The table lists the density and volume per atom of 20 crystals that contain titanium, calculated with PET-OMat-S in UPET. The mean atomic mass is not a calculated result. It follows from the chemical formula.

| crystal | mean atomic mass (u) | density (g/cm³) | volume per atom (Å³) |
|---|---|---|---|
| TiMoSnTe6 (Cm) | 114.2 | 6.74 | 28.165 |
| CsTi2PC (P4mm) | 54.3 | 3.60 | 25.047 |
| Ti2Ga (P6_3/mmc) | 55.2 | 5.65 | 16.200 |
| ZrTi2TaSi4 (Pmm2) | 60.0 | 6.22 | 16.020 |
| ZrHfTi6Si8 (Cmmm) | 48.8 | 5.23 | 15.511 |
| HfTiTa2Si8 (P2) | 67.7 | 7.53 | 14.940 |
| BaTiSi3O9 (P-6c2) | 29.5 | 3.54 | 13.842 |
| HfTiFe4 (F-43m) | 75.0 | 9.25 | 13.453 |
| Sr2Ti3PbO9 (P4/mmm) | 44.7 | 6.01 | 12.347 |
| TiCo2NiSi2 (P2_1/c) | 46.8 | 6.37 | 12.185 |
| CaTi2PbO6 (P4/mmm) | 43.9 | 6.01 | 12.133 |
| TiMoC2 (P-6m2) | 42.0 | 5.80 | 12.011 |
| TiO2 (I4_1/amd) | 26.6 | 3.77 | 11.722 |
| HfTiNbVO8 (Pm) | 41.5 | 5.89 | 11.707 |
| Zr2TiN3 (Immm) | 45.4 | 6.63 | 11.373 |
| Li2TiGeO5 (P4/nmm) | 23.8 | 3.55 | 11.154 |
| TiTaNbC3 (P-3m1) | 59.6 | 9.02 | 10.974 |
| Zr2Ti3MoN6 (Cm) | 42.2 | 6.61 | 10.595 |
| ZrHfTi4N6 (C2) | 45.4 | 7.21 | 10.466 |
| ZrTi6C2N5 (Cm) | 33.7 | 5.49 | 10.213 |

HfTiFe4 and BaTiSi3O9 mark the two ends of the range in density, with 9.25 g/cm³ and 3.54 g/cm³. For most crystals, the higher the density, the higher the mean atomic mass. The trend does not always hold. Zr2Ti3MoN6 has a higher density than CsTi2PC (6.61 g/cm³ against 3.60 g/cm³), yet its mean atomic mass is lower: 42.2 u compared with 54.3 u. Volume per atom explains why CsTi2PC is less dense than Zr2Ti3MoN6 despite its heavier atoms: 25.047 Å³ for CsTi2PC against 10.595 Å³ for Zr2Ti3MoN6. Density equals mean atomic mass over volume per atom, so the volume difference decides the comparison. Averaged over the 3 crystals that contain tantalum, the density is 7.59 g/cm³. For the remaining crystals it is 5.73 g/cm³.